### Table of crystals that contain magnesium with their minimum direct gaps

Below you'll find minimum direct gaps for 7 crystals that contain magnesium. These are calculated values (LDA, run in GPAW). For the geometries, I used structures that had already been relaxed with PBE, a different method. The mean atomic mass doesn't come out of the calculations at all. It is fixed by the formula.

| crystal | structure | mean atomic mass (u) | minimum direct gap (eV) |
|---|---|---|---|
| Ca2MgMoO6 | I4/m | 29.6 | 2.278 |
| MgZn5O6 | P3m1 | 37.3 | 0.912 |
| MgZnCd2O4 | P3m1 | 47.3 | 0.287 |
| MgZnSiSnO6 | R3 | 33.2 | 2.627 |
| MgZn3O4 | Pm-3m | 35.6 | 2.192 |
| MgSnO3 | cubic perovskite | 38.2 | 1.868 |
| MgHfSi2O7 | C2 | 33.7 | 4.642 |

There is a general tendency for the mean atomic mass to be lower where the minimum direct gap is larger, with some exceptions. MgHfSi2O7 doesn't fit that tendency. Its minimum direct gap is larger than that of Ca2MgMoO6 (4.642 eV against 2.278 eV), yet its mean atomic mass is higher (33.7 u against 29.6 u). The largest minimum direct gap here belongs to MgHfSi2O7, at 4.642 eV. The smallest minimum direct gap belongs to MgZnCd2O4, at 0.287 eV. Averaged over the 4 crystals that contain zinc, the minimum direct gap is 1.504 eV, compared with 2.929 eV for the others.